## Computed bulk modulus and elastic constant C33 in crystals that contain carbon

The following 12 crystals that contain carbon are listed with their bulk modulus and elastic constant C33, as calculated with MACE-MPA-0 in the program MACE.

```
crystal             bulk modulus (GPa)  C33 (GPa)
MnMoCS (P-6m2)                     123        209
TaVCN (P3m1)                       279        542
TaGaC2 (R3m)                       152        209
Ga4C (R-3m)                         40         98
V8CN (P4/mmm)                      205        276
HfTa2C3 (I4/mmm)                   343        714
Ti5C2N3 (I4/mmm)                   266        573
Si5SnC6 (R3)                       191        435
ZrNbSiC (R3m)                      148        187
Ti8Al2C3N3 (P-3m1)                 189        309
Zr3Ta2CrC6 (P3m1)                  282        508
ZrHfCN (P-6m2)                     237        475
```

Of the crystals in the table, HfTa2C3 has the highest bulk modulus at 343 GPa, and Ga4C has the lowest, at 40 GPa. On the whole, the bulk modulus and the elastic constant C33 rise together: where the bulk modulus is higher, the elastic constant C33 is mostly higher too. One counterexample is Zr3Ta2CrC6, whose bulk modulus of 282 GPa is higher than that of Ti5C2N3 (266 GPa), although its elastic constant C33, 508 GPa, is lower than the 573 GPa of Ti5C2N3. A mean bulk modulus of 264 GPa is found for the 4 crystals that contain tantalum, against 175 GPa for all other entries.